### Crystals that contain oxygen, band gap and density

I calculated the band gap and density of 10 crystals that contain oxygen with PBE in CP2K, and the table below lists the results.

```
crystal          band gap (eV)  density (g/cm³)
KPd2O3 (R-3m)            0.215             4.76
Zr7N4O8 (P-1)            2.725             5.75
KCuO (I4/mmm)            1.319             3.19
LaZrTaO6 (P312)          4.303             6.40
Hf5CO4 (R-3m)            0.000            13.46
HfPbSO2 (Pmm2)           1.451             8.47
LuAlO3 (R3m)             3.634             7.14
La2WO6 (I-42m)           4.172             6.06
ZrNbO4 (Pc)              0.000             6.15
Li8HfO6 (R-3)            5.563             4.06
```

There is no clear trend linking the band gap to the density across these rows. Averaged over the 3 crystals that contain hafnium, the density is 8.66 g/cm³. For the rest it is 5.64 g/cm³.